## Calculated band gaps of crystals of space group R-3m

Using PBEsol+U as implemented in VASP, we computed the band gaps of 7 crystals of space group R-3m. The table below summarizes these values. The crystal structures used here had been relaxed beforehand with a different method, r2SCAN. The column for mean atomic mass is derived from each formula and does not depend on the calculations.

| crystal | band gap (eV) | mean atomic mass (u) |
|---|---|---|
| AlCuO2 | 2.177 | 30.6 |
| Cs4CdNi3F12 | 4.316 | 52.4 |
| Cs4Ni3HgF12 | 2.674 | 56.8 |
| CuBiF4 | 2.699 | 58.1 |
| AlRuBi2O6 | 0.000 | 64.2 |
| TiRuBi2O6 | 0.000 | 66.3 |
| FeRuBi2O6 | 0.000 | 67.1 |

There is a broad tendency for the mean atomic mass to be lower in crystals whose band gap is larger. The trend does not hold for CuBiF4 and AlCuO2. Although the band gap of CuBiF4, 2.699 eV, is larger than that of AlCuO2, 2.177 eV, its mean atomic mass is higher, at 58.1 u against 30.6 u. Whether all of these crystals can be made is not something these calculations reveal, and some of them have so far existed only on paper.